# Computed effective hole mass, minimum direct gap and effective electron mass for a set of crystals of three elements

Calculations with PW91 in SIESTA supply the effective hole mass, minimum direct gap and effective electron mass of the 10 crystals of three elements shown below. The crystal structures had previously been relaxed with PBE, and these calculations were made on the relaxed structures.

```
crystal,hole mass (mₑ),minimum direct gap (eV),electron mass (mₑ)
Ti3GeO8 (Pmmm),2.111,1.234,0.53
LuGaO3 (I4/mcm),1.911,3.687,0.34
HfSn3O8 (Pmmm),1.624,1.136,0.23
Ge2N2O (Cmc2_1),1.492,2.620,0.33
AlAsO3 (R3m),1.443,4.503,0.76
CsKTe3 (Cmc2_1),0.946,0.482,0.66
Tl3SbTe3 (R3m),0.785,0.687,0.19
Ga5As2P3 (R3m),0.138,0.947,0.07
AlGa2As3 (Cm),0.095,0.564,0.04
Ga4As3P (R3m),0.078,0.482,0.03
```

Taken as a whole, the table shows a larger effective electron mass for crystals whose effective hole mass is larger. An exception is found in LuGaO3 and AlAsO3. The effective hole mass of LuGaO3 is larger (1.911 mₑ against 1.443 mₑ), but its effective electron mass, at 0.34 mₑ, is smaller than that of AlAsO3, at 0.76 mₑ. Of the crystals in the table, AlAsO3 has the largest effective electron mass, at 0.76 mₑ, and Ga4As3P the smallest, at 0.03 mₑ. Of the crystals listed, 4 contain gallium. Their mean effective electron mass is 0.12 mₑ, compared with 0.45 mₑ for the others.